Listed below are 8 crystals that contain silver. For each, the electron–phonon coupling constant, c-axis phonon-limited resistivity at 300 K and density were calculated with PBEsol, using the unnamed code.

```
crystal   structure  electron–phonon coupling λ  c-axis phonon-limited resistivity at 300 K (μΩ cm)  density (g/cm³)
Cu3Ag        I4/mmm                       0.139                                                   2             9.75
Ag5Pt3         R-3m                       0.158                                                   5            14.74
MgAg3      P6_3/mmc                       0.175                                                   3             8.51
Al3Ni2Ag     P4/mmm                       0.297                                                   8             6.47
TiAgIr2      P4/mmm                       0.392                                                  35            15.33
Al3Ag         P-6m2                       0.491                                                   7             4.80
Ag2AuSn       P-3m1                       0.511                                                  10            11.76
Ag2O      CdI2 type                       0.522                                                  34             9.36
```

In most cases, the crystal with the higher c-axis phonon-limited resistivity at 300 K also has the larger electron–phonon coupling constant. Some pairs break this pattern. Against the trend, the electron–phonon coupling constant of TiAgIr2 is smaller than that of Ag2AuSn, at 0.392 against 0.511. This holds although the c-axis phonon-limited resistivity at 300 K of TiAgIr2 is higher, at 35 μΩ cm against 10 μΩ cm. The highest c-axis phonon-limited resistivity at 300 K in the table belongs to TiAgIr2, at 35 μΩ cm. The lowest belongs to Cu3Ag, at 2 μΩ cm.